Crystals of space group P3m1: formation energies

The table lists the formation energies of 12 crystals of space group P3m1, as calculated with PBEsol in GPAW. The mean atomic mass is not a result of the calculations but follows from the chemical formula.

| crystal | formation energy (eV/atom) | mean atomic mass (u) |
|---|---|---|
| ScInO3 | -2.515 | 42 |
| AlWN2 | -0.681 | 60 |
| NaAlTe2 | -0.429 | 76 |
| K5NaSb2 | -0.393 | 58 |
| FePb2TeSe2 | -0.181 | 126 |
| Hg2PCl | -0.158 | 117 |
| InNi2AgBi | -0.015 | 110 |
| In3AsPN | 0.036 | 77 |
| AlInNi2Cu2 | 0.082 | 64 |
| Si5PbC6 | 0.177 | 35 |
| In5Cu6Ag | 0.192 | 89 |
| Hg2SiGeN4 | 0.350 | 70 |

No consistent connection is found here between mean atomic mass and formation energy. The formation energy ranges from -2.515 eV/atom for ScInO3 to 0.350 eV/atom for Hg2SiGeN4.